Calculations with PBE+D3(BJ), run in VASP, supply the effective hole mass, effective electron mass and band gap of the 8 crystals that contain lead in the table. The crystal structures rest on a relaxation with PBEsol, carried out before the present calculations. The mean atomic mass does not come from the calculations but follows directly from the formula.

| crystal | structure | hole mass (mₑ) | electron mass (mₑ) | mean atomic mass (u) | band gap (eV) |
|---|---|---|---|---|---|
| CsRbPb2F6 | P4/mmm | 0.4 | 0.46 | 74.68 | 2.788 |
| CsRbPb2Cl6 | P4/mmm | 0.2 | 0.26 | 84.55 | 1.948 |
| Mg7PbTe2Se6 | Amm2 | 2.3 | 0.57 | 69.15 | 1.845 |
| Cs2Pb2Br3Cl3 | P-4m2 | 0.2 | 0.23 | 102.63 | 1.735 |
| Cs2Pb2Br3Cl3 | R-3m | 0.2 | 0.23 | 102.63 | 1.724 |
| CsRbPb2Br6 | P4/mmm | 0.1 | 0.20 | 111.22 | 1.515 |
| CsRbPb2I6 | P4/mmm | 0.1 | 0.16 | 139.42 | 1.226 |
| BaSn2PbO6 | Amm2 | 1.4 | 0.24 | 67.79 | 1.151 |

- The effective hole mass and the mean atomic mass mostly move in opposite directions in this table.
- One exception involves Mg7PbTe2Se6 and BaSn2PbO6. Although Mg7PbTe2Se6 has the larger effective hole mass, with 2.3 mₑ against 1.4 mₑ, its mean atomic mass of 69.15 u is higher than that of BaSn2PbO6, 67.79 u.
- A mean effective hole mass of 0.2 mₑ characterizes the 4 crystals that contain rubidium, while the remaining crystals average 1.0 mₑ.

Calculations with PBE+D3(BJ) usually yield band gaps smaller than those found by measurement. Calculations like these do not establish that every crystal here can be made. Several exist only on paper.